### Calculated effective hole mass and minimum direct gap of crystals of three elements

Calculated values of effective hole mass and minimum direct gap are given for 9 crystals of three elements. All calculations were carried out in VASP at the optB86b-vdW level. The geometries were taken from an earlier relaxation with PBEsol.

```json
[
  {"crystal": "Mg2GeO4 (P-3m1)", "hole mass (mₑ)": 5.715, "minimum direct gap (eV)": 3.5},
  {"crystal": "Si3SnO8 (R3m)", "hole mass (mₑ)": 2.198, "minimum direct gap (eV)": 3.2},
  {"crystal": "ScNbO4 (P-4m2)", "hole mass (mₑ)": 1.278, "minimum direct gap (eV)": 2.1},
  {"crystal": "LuNbO4 (P-4m2)", "hole mass (mₑ)": 1.476, "minimum direct gap (eV)": 2.0},
  {"crystal": "AlGaS3 (R-3)", "hole mass (mₑ)": 0.625, "minimum direct gap (eV)": 1.9},
  {"crystal": "TiSi3C4 (P-4m2)", "hole mass (mₑ)": 0.670, "minimum direct gap (eV)": 1.4},
  {"crystal": "AlInS3 (R-3c)", "hole mass (mₑ)": 0.335, "minimum direct gap (eV)": 1.3},
  {"crystal": "Al2BP3 (I-4m2)", "hole mass (mₑ)": 0.342, "minimum direct gap (eV)": 1.0},
  {"crystal": "FeTeS (Pmn2_1)", "hole mass (mₑ)": 0.632, "minimum direct gap (eV)": 0.5}
]
```

The effective hole masses range from 0.335 mₑ for AlInS3 to 5.715 mₑ for Mg2GeO4. When the crystals are compared in pairs, the one with the larger minimum direct gap usually also has the larger effective hole mass. This does not hold for AlInS3 compared with FeTeS. With a larger minimum direct gap, 1.3 eV versus 0.5 eV, AlInS3 nonetheless has a smaller effective hole mass, 0.335 mₑ versus 0.632 mₑ. The mean effective hole mass is 2.667 mₑ among the 4 crystals that contain oxygen and 0.521 mₑ among those that do not.